For 17 crystals that contain tellurium, the table gives the bulk modulus, minimum optical phonon frequency, longitudinal speed of sound and Young's modulus as calculated with Stillinger-Weber in LAMMPS.

| crystal | bulk modulus (GPa) | min. optical phonon at Γ (cm⁻¹) | longitudinal speed of sound (km/s) | Young's modulus (GPa) |
|---|---|---|---|---|
| Hg5Te4Se (I-4) | 44.01 | 51.48 | 2.8 | 41 |
| Hg4TeSe3 (Pmm2) | 48.72 | 41.88 | 3.0 | 46 |
| Hg3Te2S (I-4m2) | 48.82 | 46.04 | 3.0 | 44 |
| CdTe (P6_422) | 45.01 | 22.38 | 3.0 | 24 |
| Cd2Hg3Te3Se2 (Imm2) | 45.96 | 34.72 | 3.1 | 49 |
| Zn2CdHg3Te6 (P3m1) | 46.42 | 19.19 | 3.1 | 46 |
| Cd2Hg3Te2Se3 (R3m) | 47.44 | 26.52 | 3.2 | 51 |
| Hg5TeSeS3 (Imm2) | 57.43 | 35.94 | 3.2 | 52 |
| ZnCd2HgTe4 (Pm) | 45.18 | 47.62 | 3.3 | 49 |
| Cd5HgTe5S (Cm) | 45.15 | 45.07 | 3.4 | 54 |
| Cd6Te5Se (Cm) | 44.26 | 55.91 | 3.5 | 55 |
| ZnCd3Te4 (Pm) | 45.33 | 53.25 | 3.5 | 53 |
| Cd4TeSeS2 (Cm) | 53.67 | 69.99 | 4.2 | 78 |
| Zn4CdTeSe4 (R3m) | 68.16 | 36.94 | 4.4 | 76 |
| Zn2TeSe (Pmn2_1) | 76.29 | 76.10 | 4.7 | 85 |
| Zn3TeSe2 (Imm2) | 74.61 | 89.89 | 4.7 | 87 |
| Zn4TeS3 (Cm) | 86.00 | 83.35 | 5.4 | 89 |

On the whole, the Young's modulus is higher where the minimum optical phonon frequency is higher. Compare Hg5Te4Se with Cd2Hg3Te2Se3. The minimum optical phonon frequency of Hg5Te4Se is higher (51.48 cm⁻¹ against 26.52 cm⁻¹), while its Young's modulus is lower (41 GPa against 51 GPa). For the minimum optical phonon frequency, the extremes are Zn3TeSe2 at 89.89 cm⁻¹ and Zn2CdHg3Te6 at 19.19 cm⁻¹. Not all of these crystals are necessarily possible to make, and some exist only on paper. Calculations like these cannot settle that question.